**Calculated outward shift of the neighbours and defect formation energy of germanium vacancies**

For 7 germanium vacancies, the outward shift of the neighbours and defect formation energy given below were obtained from rVV10 calculations carried out in the unnamed plane-wave code.

| crystal | crystal structure | defect | mean outward shift of neighbours (Å) | defect formation energy (eV) |
|---|---|---|---|---|
| Ge3SnSe3S | Pm | Ge vacancy (next to 1 S and 2 Se), cell of 31 atoms | -0.03 | 1.777 |
| Ge4SnTe4S | Cm | Ge vacancy (site 3 of 4), cell of 29 atoms | 0.03 | 1.044 |
| Ge8Te3Se3S2 | Pm | Ge vacancy (site 5 of 8), cell of 31 atoms | 0.39 | 0.979 |
| Ge4TeSeS2 | Pm | Ge vacancy (site 1 of 4), cell of 31 atoms | -0.14 | 1.005 |
| HfTiGe2Te8 | Cm | Ge vacancy (next to 3 Te and 1 Ti), cell of 35 atoms | -0.07 | 1.258 |
| GaGe2SbTe5 | P3m1 | Ge vacancy (site 1 of 2), cell of 35 atoms | -0.05 | 0.721 |
| GeSb2Se4 | R3m | Ge vacancy, cell of 27 atoms | -0.01 | 1.607 |

Within this set, the defect formation energy gives no useful indication of the outward shift of the neighbours. The outward shift of the neighbours ranges from -0.14 Å for the Ge vacancy in Ge4TeSeS2 to 0.39 Å for the Ge vacancy in Ge8Te3Se3S2.

The defects are neutral, and their energies refer to atoms exchanged with the pure elements.